Films that contain arsenic: electron affinity and ionisation energy

Calculated values (LDA, VASP 6.6.1) of the electron affinity and ionisation energy are tabulated for 11 films that contain arsenic. The calculations used structures previously relaxed with PBE.

```
crystal,crystal structure,film,electron affinity (eV),ionisation energy (eV)
Rb3As(0001),P6_3/mmc,5.4 Å,2.2,2.2
CaAl2GaAs(11-20),P3m1,8.5 Å,3.8,3.9
GaInSbAs(010),Pmm2,11.0 Å,4.5,4.6
Ga3Sb2As(010),Imm2,6.4 Å,5.0,5.0
InAs(110),zinc blende,13.1 Å,4.7,5.1
Ta2AsP(010),Imm2,3.4 Å,5.0,5.1
GaAs(110),zinc blende,6.1 Å,4.9,5.2
GaIn2SbAs2(11-20),P3m1,4.4 Å,4.0,5.2
Ga5InAs6(010),Cm,6.2 Å,5.0,5.3
Mg2AsI(11-20),R3m,4.4 Å,3.7,5.4
Al3GaInAs5(11-20),R3m,4.1 Å,3.9,5.7
```

In this set, the electron affinity and the ionisation energy appear unrelated.